## Maximum atomic spin moment and gap between filled and empty levels for a set of point defects in crystals that contain zirconium

We ran AM05 calculations in VASP for 6 point defects in crystals that contain zirconium and report their maximum atomic spin moment and gap between filled and empty levels in the following table. We did not relax the structures with the same method: that step was done with PBE.

```json
[
  {"crystal": "Zr3GeO8", "crystal structure": "I-42m", "defect": "Zr vacancy (8-fold site), cell of 23 atoms", "max. spin moment of an atom (μB)": 0.481, "gap between filled and empty levels (eV)": 0.00},
  {"crystal": "ZrO2", "crystal structure": "Ccce", "defect": "12.5% N, −3.6% biaxial strain in the (110) plane", "max. spin moment of an atom (μB)": 0.433, "gap between filled and empty levels (eV)": 0.00},
  {"crystal": "ZrCd2O4", "crystal structure": "spinel", "defect": "N-doped, cell of 28 atoms", "max. spin moment of an atom (μB)": 0.416, "gap between filled and empty levels (eV)": 0.00},
  {"crystal": "Zr3HfO8", "crystal structure": "P-42m", "defect": "Nb-doped, cell of 24 atoms", "max. spin moment of an atom (μB)": 0.727, "gap between filled and empty levels (eV)": 0.03},
  {"crystal": "ZrSi5N8", "crystal structure": "I-4", "defect": "N vacancy (next to 3 Si), cell of 27 atoms", "max. spin moment of an atom (μB)": 0.171, "gap between filled and empty levels (eV)": 0.08},
  {"crystal": "Zr2HfTiSi4O16", "crystal structure": "C2", "defect": "Si vacancy (site 1 of 3), cell of 23 atoms", "max. spin moment of an atom (μB)": 0.577, "gap between filled and empty levels (eV)": 0.38}
]
```

No clear tendency links the gap between filled and empty levels to the maximum atomic spin moment in this table.